### Calculated substitution energy, density of states near the Fermi level, change in volume per atom and distance to the site's neighbours of point defects in crystals that contain silicon

This table presents the substitution energy, density of states near the Fermi level, change in volume per atom and distance to the site's neighbours of 6 point defects in crystals that contain silicon. The values were computed with SG4 using VASP.

| crystal | crystal structure | defect | substitution energy (eV) | DOS within 0.4 eV of the Fermi level (states/eV per atom) | change in volume (%) | mean distance to neighbours (Å) |
|---|---|---|---|---|---|---|
| WSi2 | I4/mmm | Ce-doped, cell of 27 atoms | 3.716 | 0.3 | 4.664 | 2.741 |
| FeSi | CsCl type | Ge-doped, cell of 32 atoms | 1.266 | 0.5 | 0.840 | 2.397 |
| ZrNi2Si2 | I4/mmm | Ti-doped, cell of 25 atoms | 1.091 | 0.6 | -1.063 | 2.946 |
| NiSi | P2_13 | Sn-doped, cell of 32 atoms | 1.529 | 0.4 | 2.804 | 2.549 |
| Si7Ge | R-3m | Mg-doped, cell of 32 atoms | 0.335 | 0.5 | 2.014 | 2.684 |
| Nb3Si | Pm-3n | Hf-doped, cell of 32 atoms | 0.358 | 1.1 | 0.668 | 2.968 |

The density of states near the Fermi level is highest for Hf-doped Nb3Si, with 1.1 states/eV per atom, and lowest for Ce-doped WSi2, with 0.3 states/eV per atom. As a rule, those crystals whose change in volume per atom is larger have a density of states near the Fermi level that is lower. Not every pair follows the trend. Hf-doped Nb3Si, whose change in volume per atom is larger than that of Ti-doped ZrNi2Si2 (0.668 % versus -1.063 %), has a density of states near the Fermi level of 1.1 states/eV per atom, which is higher than the 0.6 states/eV per atom found for Ti-doped ZrNi2Si2.

Defect energies are for neutral defects, with atoms exchanged with the pure elements.